This table holds effective electron mass and band gap for 14 crystals that contain lithium. The values come from LAK calculations run in VASP. All structures used here come from a prior relaxation with PBE. The column for mean atomic mass is taken from the formula, not from the calculations.

```json
[
  {"crystal": "Li2TaNbO6 (C2)", "electron mass (mₑ)": 2.53, "mean atomic mass (u)": 38, "band gap (eV)": 4.33},
  {"crystal": "NaLiTaNbO6 (R3)", "electron mass (mₑ)": 1.29, "mean atomic mass (u)": 40, "band gap (eV)": 3.78},
  {"crystal": "LiYTeO (P3m1)", "electron mass (mₑ)": 0.84, "mean atomic mass (u)": 60, "band gap (eV)": 0.57},
  {"crystal": "LiBF4 (Cmcm)", "electron mass (mₑ)": 0.69, "mean atomic mass (u)": 16, "band gap (eV)": 8.74},
  {"crystal": "NaLiTaNbS6 (R3)", "electron mass (mₑ)": 0.66, "mean atomic mass (u)": 50, "band gap (eV)": 1.25},
  {"crystal": "NaLiB2O4 (C2)", "electron mass (mₑ)": 0.63, "mean atomic mass (u)": 14, "band gap (eV)": 7.55},
  {"crystal": "LiYTeSe (P3m1)", "electron mass (mₑ)": 0.59, "mean atomic mass (u)": 76, "band gap (eV)": 1.54},
  {"crystal": "LiZr2AlO6 (Pmm2)", "electron mass (mₑ)": 0.55, "mean atomic mass (u)": 31, "band gap (eV)": 2.83},
  {"crystal": "KLiTa2O6 (Pmm2)", "electron mass (mₑ)": 0.52, "mean atomic mass (u)": 50, "band gap (eV)": 2.84},
  {"crystal": "LiHf2AlO6 (Pmm2)", "electron mass (mₑ)": 0.50, "mean atomic mass (u)": 49, "band gap (eV)": 2.86},
  {"crystal": "Li4H3IO3 (P2_1/m)", "electron mass (mₑ)": 0.49, "mean atomic mass (u)": 19, "band gap (eV)": 4.75},
  {"crystal": "Li12IBr2Cl9 (C2/m)", "electron mass (mₑ)": 0.47, "mean atomic mass (u)": 29, "band gap (eV)": 5.46},
  {"crystal": "Li12I2BrCl9 (C2/m)", "electron mass (mₑ)": 0.47, "mean atomic mass (u)": 31, "band gap (eV)": 4.77},
  {"crystal": "LiAlSn2O6 (Pmm2)", "electron mass (mₑ)": 0.27, "mean atomic mass (u)": 37, "band gap (eV)": 0.50}
]
```

Li2TaNbO6 tops the table in effective electron mass with 2.53 mₑ, while LiAlSn2O6 comes last with 0.27 mₑ. In this table, the effective electron mass and the mean atomic mass are not related in any clear way. Averaged over the 3 crystals that contain niobium, the effective electron mass is 1.49 mₑ, against 0.55 mₑ for the rest.